## Sheets that contain iodine, calculated band gap, ionisation energy, mean nearest-neighbour distance and electron affinity

This table holds calculated band gap, ionisation energy, mean nearest-neighbour distance and electron affinity for 7 sheets that contain iodine. The method is rVV10, and the program is the unnamed code.

| crystal | form | band gap (eV) | ionisation energy (eV) | mean nearest-neighbour distance (Å) | electron affinity (eV) |
|---|---|---|---|---|---|
| ThTe2I2 | single layer | 1.38 | 5.62 | 3.036 | 4.2 |
| GeSnI2Br2 | 2 layers | 1.62 | 6.05 | 2.974 | 4.4 |
| Ge3SnI8 | 2 layers | 1.78 | 5.86 | 3.082 | 4.1 |
| GePbI2Br2 | 3 layers | 1.91 | 6.39 | 2.987 | 4.5 |
| InBiI2Br4 | single layer | 2.09 | 6.79 | 2.832 | 4.7 |
| ZnI2 | 3 layers | 2.13 | 6.00 | 2.663 | 3.9 |
| MgI2 | 3 layers | 3.42 | 6.46 | 2.953 | 3.0 |

Of all entries, Ge3SnI8 has the largest mean nearest-neighbour distance (3.082 Å) and ZnI2 the smallest (2.663 Å). As mean nearest-neighbour distance rises, band gap mostly falls. Ge3SnI8 and ThTe2I2 break the pattern. The mean nearest-neighbour distance of Ge3SnI8 is larger (3.082 Å against 3.036 Å), but its band gap is larger (1.78 eV against 1.38 eV).